Computed outward shift of the neighbours, defect formation energy and maximum shift of a host atom of point defects in crystals that contain magnesium

Using PET-OMat-S+D3(BJ) in UPET 0.3.1, we computed the outward shift of the neighbours, defect formation energy and maximum shift of a host atom of 10 point defects in crystals that contain magnesium. The table summarizes these results.

| crystal | crystal structure | defect | mean outward shift of neighbours (Å) | defect formation energy (eV) | max. shift of a host atom (Å) |
|---|---|---|---|---|---|
| Li2MgPb | P6_3/mmc | Li-on-Pb antisite, cell of 24 atoms | 0.004 | 1.674 | 0.1 |
| MgCd4Te4S | Cm | Cd vacancy (site 1 of 4), cell of 29 atoms | -0.370 | 2.561 | 0.5 |
| MgCd4Se5 | R3m | Se vacancy (site 3 of 5), cell of 29 atoms | -0.361 | 2.635 | 0.7 |
| MgZnCd3Te5 | R3m | Zn-on-Te antisite (next to 3 Cd and 1 Zn), cell of 30 atoms | -0.117 | 3.095 | 0.3 |
| MgSiN2 | Pna2_1 | N vacancy (site 1 of 2), cell of 31 atoms | 0.039 | 4.820 | 0.1 |
| Mg3CdS4 | Pm-3m | S vacancy (next to 6 Mg), cell of 31 atoms | -0.043 | 4.965 | 0.0 |
| Mg3Zn2O5 | R-3m | Zn vacancy, cell of 39 atoms | 0.077 | 4.989 | 0.1 |
| Mg3ZnO4 | C2/m | Zn vacancy, cell of 31 atoms | 0.102 | 5.326 | 0.1 |
| MgZnSi2N4 | Pc | Mg vacancy, cell of 31 atoms | 0.119 | 6.578 | 0.2 |
| MgF2 | P4_2/mnm | Mg vacancy, +1.5% biaxial strain in the (001) plane, cell of 23 atoms | 0.155 | 12.873 | 0.2 |

A higher defect formation energy usually goes with a larger outward shift of the neighbours in this set. The Se vacancy in MgCd4Se5 and the Li-on-Pb antisite in Li2MgPb run against this trend. The Se vacancy in MgCd4Se5 has the higher defect formation energy (2.635 eV against 1.674 eV). Yet its outward shift of the neighbours is smaller (-0.361 Å against 0.004 Å). Among these crystals, the outward shift of the neighbours is largest for the Mg vacancy in MgF2 (0.155 Å). It is smallest for the Cd vacancy in MgCd4Te4S (-0.370 Å). We separate the 4 crystals that contain cadmium from the rest. Their mean outward shift of the neighbours is -0.223 Å, against 0.083 Å for the others. Defect energies are for neutral defects. Atoms are exchanged with the pure elements.